**Crystals that contain hydrogen: minimum direct gap, mean nearest-neighbour distance and density**

Calculated minimum direct gap, mean nearest-neighbour distance and density for 7 crystals that contain hydrogen. Method: PBEsol+D3. Code: GPAW. Mean atomic mass is not a calculated result. It follows from the formula.

| crystal | minimum direct gap (eV) | mean nearest-neighbour distance (Å) | mean atomic mass (u) | density (g/cm³) |
|---|---|---|---|---|
| H4NF (P6_3mc) | 6.6 | 1.1476 | 6.2 | 1.062 |
| Al3GaH12 (R-3m) | 3.1 | 1.7229 | 10.2 | 1.464 |
| K2SrH2Br2 (P4/mmm) | 2.8 | 2.8056 | 46.8 | 2.546 |
| SrHF (P4/nmm) | 2.7 | 2.4854 | 35.9 | 3.763 |
| CaHF (P4/nmm) | 2.5 | 2.3251 | 20.0 | 2.573 |
| GaIn3H12 (R-3m) | 1.8 | 1.8438 | 26.6 | 2.889 |
| MgHF (P4/nmm) | 1.3 | 2.0875 | 14.8 | 2.610 |

Crystals with a larger minimum direct gap mostly have a lower density. Not without exceptions. Not all pairs follow. For SrHF, minimum direct gap is 2.7 eV and density is 3.763 g/cm³. For MgHF, minimum direct gap is 1.3 eV and density is 2.610 g/cm³. So the larger minimum direct gap comes with the higher density here. Minimum direct gap along one group of the periodic table: MgHF 1.3 eV, CaHF 2.5 eV, SrHF 2.7 eV. Steady rise.